Computed minimum direct gap and effective hole mass, crystals that contain tungsten

We calculate the minimum direct gap and effective hole mass of 9 crystals that contain tungsten with PBEsol, using VASP 6.6.1, and collect the results in the table below.

\begin{tabular}{lrr}
\hline
crystal & minimum direct gap (eV) & hole mass (mₑ) \\
\hline
Na2WO4 (spinel) & 4.94 & 4.529 \\
BaSrW2O8 (I-4) & 4.44 & 2.598 \\
WSnH2O6 (R-3) & 2.59 & 1.103 \\
MgHgW2O8 (P2) & 2.54 & 1.997 \\
CdHgW2O8 (P2) & 2.45 & 1.096 \\
WSn3Pb3O12 (R3) & 2.27 & 2.944 \\
HfWO5 (C2/m) & 2.06 & 2.210 \\
Zn6WTeN8 (Pm) & 1.34 & 0.994 \\
BaW2S6 (C2/m) & 0.82 & 0.560 \\
\hline
\end{tabular}

For minimum direct gap, the values run between 0.82 eV for BaW2S6 and 4.94 eV for Na2WO4. In most cases, a larger minimum direct gap goes together with a larger effective hole mass. One departure is seen for WSnH2O6, whose minimum direct gap of 2.59 eV is larger than the 2.27 eV of WSn3Pb3O12, while its effective hole mass of 1.103 mₑ is smaller than the 2.944 mₑ of WSn3Pb3O12.